### Minimum optical phonon frequency and Poisson's ratio of crystals with the Heusler structure that contain ruthenium

Listed below are 6 crystals with the Heusler structure that contain ruthenium with their minimum optical phonon frequency and Poisson's ratio, as calculated with r2SCAN in the unnamed plane-wave code.

```
crystal  min. optical phonon at Γ (cm⁻¹)  Poisson's ratio
RuWGe2                              37.9             0.43
PaInRu2                            108.6             0.41
AlRu2W                             147.7             0.41
AlRu2Mo                            158.5             0.33
AlGaRu2                            177.9             0.28
Al2CoRu                            236.2             0.24
```

No crystal in the table exceeded Al2CoRu in minimum optical phonon frequency, which came to 236.2 cm⁻¹, and none fell below RuWGe2, at 37.9 cm⁻¹. The table showed a tendency for crystals of higher Poisson's ratio to have a lower minimum optical phonon frequency.